### Calculated values of gap between filled and empty levels, maximum shift of a host atom and outward shift of the neighbours for sulfur vacancies

For 14 sulfur vacancies, I calculated the gap between filled and empty levels, maximum shift of a host atom and outward shift of the neighbours with PBE+D3(BJ) as implemented in GPAW. The results are collected in the following table.

\begin{tabular}{lrrrrr}
\hline
crystal & crystal structure & defect & gap between filled and empty levels (eV) & max. shift of a host atom (Å) & mean outward shift of neighbours (Å) \\
\hline
Sn3SeS5 & P3m1 & S vacancy (site 1 of 5), cell of 35 atoms & 0.567 & 0.700 & 0.0 \\
Hf4TiS10 & C2/m & S vacancy (site 2 of 5), cell of 29 atoms & 0.000 & 0.347 & 0.3 \\
Ga2SeS & P3m1 & S vacancy (site 4 of 4), cell of 47 atoms & 0.518 & 0.318 & -0.3 \\
GaS & R-3m & S vacancy, cell of 27 atoms & 0.883 & 0.288 & -0.3 \\
Al2SeS & P-6m2 & S vacancy, cell of 31 atoms & 0.748 & 0.179 & -0.2 \\
WMoSe2S2 & P3m1 & S vacancy (site 1 of 4), cell of 35 atoms & 0.000 & 0.082 & 0.0 \\
W3MoSe3S5 & Cm & S vacancy (site 3 of 5), cell of 23 atoms & 0.572 & 0.072 & 0.0 \\
WSeS & P-3m1 & S vacancy, cell of 23 atoms & 0.444 & 0.057 & 0.0 \\
MoS2 & P6\_3/mmc & S vacancy, +2.4\% biaxial strain in the (0001) plane, cell of 23 atoms & 0.016 & 0.051 & 0.0 \\
Mo2TeSe2S & P3m1 & S vacancy, cell of 23 atoms & 0.000 & 0.045 & 0.0 \\
ZrTiSe2S2 & P3m1 & S vacancy (next to 3 Zr), −3\% biaxial strain in the (0001) plane, cell of 23 atoms & 0.000 & 0.042 & 0.0 \\
WTeS & P-6m2 & S vacancy, cell of 23 atoms & 0.000 & 0.040 & 0.0 \\
MoSeS & P6\_3mc & S vacancy, cell of 23 atoms & 0.151 & 0.036 & 0.0 \\
WMo3Se2S6 & P3m1 & S vacancy (site 3 of 6), cell of 35 atoms & 0.029 & 0.034 & 0.0 \\
\hline
\end{tabular}

In general, the gap between filled and empty levels is smaller where the outward shift of the neighbours is larger, though not in every case. For the S vacancy in W3MoSe3S5 and the S vacancy in Ga2SeS, the trend is reversed: the S vacancy in W3MoSe3S5 has the larger outward shift of the neighbours of the two (0.0 Å and −0.3 Å), but the gap between filled and empty levels of the S vacancy in W3MoSe3S5 (0.572 eV) is larger than that of the S vacancy in Ga2SeS (0.518 eV).